The mean nearest-neighbour distance, formation energy, elastic constant C11 and elastic constant C44 of 8 crystals that contain hafnium were calculated with PET-MAD-S 1.6+D3(BJ), using UPET, and are collected in the table.

```
crystal     structure  mean nearest-neighbour distance (Å)  formation energy (eV/atom)  C11 (GPa)  C44 (GPa)
HfTiS4            I-4                                2.283                      -1.390         25       12.8
HfSnSe3S         P3m1                                2.644                      -1.069        118        8.8
Hf2Se3S          P3m1                                2.623                      -1.635        124        8.0
Hf3TiSe4S4       P3m1                                2.554                      -1.642        128        8.2
Hf4SeS7          P3m1                                2.551                      -1.856        136        8.2
ZrHfTi2S8        P3m1                                2.489                      -1.723        140       11.3
ZrHfTiS6           R3                                2.466                      -1.787        141       10.5
Ba2Hf2N3F3      P-4m2                                2.273                      -2.658        249       60.8
```

At 249 GPa, the elastic constant C11 of Ba2Hf2N3F3 is the highest in the table. That of HfTiS4, 25 GPa, is the lowest. The formation energy tends to fall as the elastic constant C11 rises. HfSnSe3S and HfTiS4 go against this: HfSnSe3S has the higher elastic constant C11 (118 GPa against 25 GPa), yet its formation energy is higher (-1.069 eV/atom against -1.390 eV/atom).